Here are 14 crystals that contain tin. We calculated their densities of states near the Fermi level with RPBE, using SIESTA 5.4.2. Before these runs, the structures had already been relaxed, using PBEsol. Don't count the mean atomic mass as a result. It comes from the formula alone.

```
crystal,mean atomic mass (u),DOS within 0.2 eV of the Fermi level (states/eV per atom)
SnS2 (fluorite),61,0.864
Mn2FeSn (Ama2),71,0.844
MnNi2Sn (Heusler),73,0.603
Ni3Cu3Sn2 (Pm),76,0.513
Ni3CuAg2Sn2 (Pm),87,0.493
WSnO4 (Cmmm),61,0.416
CdSnSbI (Pmmn),120,0.376
AgAuSn (I4/mmm),141,0.343
Cu2AgSn (P-6m2),88,0.338
Cu3AuSn4 (C2/m),108,0.311
CuAg5Sn2 (Pm),105,0.253
CdSnSbCl (Pmmn),97,0.242
CdSnPbTe3 (I4mm),137,0.133
CdSnPbSe3 (I4mm),113,0.054
```

Now compare the mean atomic mass with the density of states near the Fermi level. A higher mean atomic mass mostly comes with a lower density of states near the Fermi level. But look at CdSnSbI and CdSnSbCl. CdSnSbI has the higher mean atomic mass, 120 u against 97 u. Yet its density of states near the Fermi level is higher: 0.376 states/eV per atom against 0.242 states/eV per atom. The density of states near the Fermi level runs from 0.054 states/eV per atom for CdSnPbSe3 up to 0.864 states/eV per atom for SnS2.